Crystals of space group R3m and their minimum direct gap, density and mean nearest-neighbour distance

We use SIESTA with AM05 to calculate the minimum direct gap, density and mean nearest-neighbour distance of 9 crystals of space group R3m. The table shows the results. The column for mean atomic mass needs no calculation, since the formula alone determines it.

| crystal | minimum direct gap (eV) | density (g/cm³) | mean nearest-neighbour distance (Å) | mean atomic mass (u) |
|---|---|---|---|---|
| Cd4Te3Se | 0.446 | 5.8 | 2.744 | 114 |
| AlInAs2 | 0.580 | 4.7 | 2.515 | 73 |
| GeS | 0.323 | 4.4 | 2.583 | 52 |
| Si3Sn | 0.339 | 3.6 | 2.424 | 51 |
| Zn3Be2Se2S3 | 2.287 | 4.2 | 2.264 | 47 |
| SrZrO3 | 3.699 | 5.3 | 2.177 | 45 |
| Si6GeSn | 0.230 | 3.4 | 2.414 | 45 |
| Li2Zn2AsP | 1.153 | 4.3 | 2.487 | 42 |
| CaTiO3 | 2.975 | 3.9 | 1.983 | 27 |

At 2.744 Å, the mean nearest-neighbour distance of Cd4Te3Se is the largest mean nearest-neighbour distance in the table. The smallest mean nearest-neighbour distance belongs to CaTiO3, with 1.983 Å. As a rule, the table shows a larger mean nearest-neighbour distance for crystals whose mean atomic mass is higher. The trend breaks for Zn3Be2Se2S3 and Li2Zn2AsP. Although the mean atomic mass of Zn3Be2Se2S3 is higher (47 u, compared with 42 u for Li2Zn2AsP), the mean nearest-neighbour distance of Zn3Be2Se2S3 is smaller (2.264 Å, compared with 2.487 Å).